For this part of the report we calculated the volume per atom and density of 16 crystals of space group P-3m1 using PET-OMat-S in UPET 0.3.1, and the results are collected in the table. The mean atomic mass in the table is not a calculated result, since it follows directly from the formula.

\begin{tabular}{lrrr}
\hline
crystal & volume per atom (Å³) & mean atomic mass (u) & density (g/cm³) \\
\hline
GeSn & 30.388 & 95.67 & 5.23 \\
InAg & 21.832 & 111.34 & 8.47 \\
Cd3SeS2 & 21.784 & 80.05 & 6.10 \\
Ta2Te & 20.377 & 163.17 & 13.30 \\
MgAl2AgAu2 & 17.174 & 96.68 & 9.35 \\
CaMn2P2 & 17.001 & 42.38 & 4.14 \\
K3NaCr2O8 & 16.697 & 26.59 & 2.64 \\
LiVS2 & 14.769 & 30.50 & 3.43 \\
Na2MnN2 & 13.648 & 25.79 & 3.14 \\
AlFe2Co3 & 11.579 & 52.58 & 7.54 \\
AlCo2 & 11.458 & 48.28 & 7.00 \\
Zr2WN3 & 11.422 & 68.05 & 9.89 \\
Zr4NbCrN6 & 11.333 & 49.49 & 7.25 \\
YTiAl2O6 & 11.045 & 28.67 & 4.31 \\
Li2SnN2 & 10.317 & 32.12 & 5.17 \\
Ti2NbN3 & 10.078 & 38.44 & 6.33 \\
\hline
\end{tabular}

When we compare the density with the mean atomic mass, we see that a higher density usually comes with a higher mean atomic mass. One case that goes against this is Zr4NbCrN6 compared with GeSn. With a density of 7.25 g/cm³ against 5.23 g/cm³, Zr4NbCrN6 has the higher density, but its mean atomic mass of 49.49 u is lower than the 95.67 u of GeSn. The lower density of GeSn comes from the extra space its atoms need. Its volume per atom is 30.388 Å³, while that of Zr4NbCrN6 is 11.333 Å³. This outweighs the heavier atoms of GeSn. AlFe2Co3 and Cd3SeS2 also break the pattern: AlFe2Co3 has the higher density (7.54 g/cm³ against 6.10 g/cm³), yet its mean atomic mass of 52.58 u is lower than the 80.05 u of Cd3SeS2. Even though the atoms of Cd3SeS2 are heavier, Cd3SeS2 is less dense than AlFe2Co3. This is because each atom takes up more room, 21.784 Å³ against 11.579 Å³, and density is mean atomic mass divided by volume per atom.